This table covers 14 copper interstitials. For each, the defect formation energy and maximum shift of a host atom were computed with PET-OMat-S. UPET was used.

```
crystal      crystal structure                                                                      defect  defect formation energy (eV)  max. shift of a host atom (Å)
MgO                   wurtzite                                           Cu interstitial, cell of 37 atoms                           4.6                          1.081
RbKPt4Se6                  R3m                                           Cu interstitial, cell of 25 atoms                           1.0                          0.319
AlAs                     I-4m2  Cu interstitial, +1.5% biaxial strain in the (001) plane, cell of 33 atoms                           1.4                          0.075
CsAuSe                    Cmcm                                           Cu interstitial, cell of 25 atoms                           1.1                          0.702
Zn3Cd2HgTe6               P3m1                                           Cu interstitial, cell of 37 atoms                           1.3                          0.229
SiGe3                    P-4m2                                           Cu interstitial, cell of 33 atoms                           1.5                          0.091
TaAgS3                    Cmcm                                           Cu interstitial, cell of 31 atoms                           0.6                          0.219
GaB2As3                   P3m1                                           Cu interstitial, cell of 25 atoms                           2.4                          0.262
SiGe                     I-4m2                                           Cu interstitial, cell of 31 atoms                           1.5                          0.125
Si                     diamond                                           Cu interstitial, cell of 33 atoms                           1.6                          0.060
Zr3Ge3N8                    C2                                           Cu interstitial, cell of 29 atoms                           2.0                          0.250
AlGa5P6                     Cm                                           Cu interstitial, cell of 25 atoms                           1.5                          0.081
LaYTa2O8                    C2                                           Cu interstitial, cell of 25 atoms                           3.6                          0.172
Ca6BiPCl6               P4/mmm                                           Cu interstitial, cell of 29 atoms                           1.7                          2.350
```

Between defect formation energy and maximum shift of a host atom, no clear connection appears in this table. Of all entries, the maximum shift of a host atom of the Cu interstitial in Ca6BiPCl6 is largest (2.350 Å). That of the Cu interstitial in Si is smallest (0.060 Å). The defects are neutral. Their energies are given for atoms exchanged with the pure elements.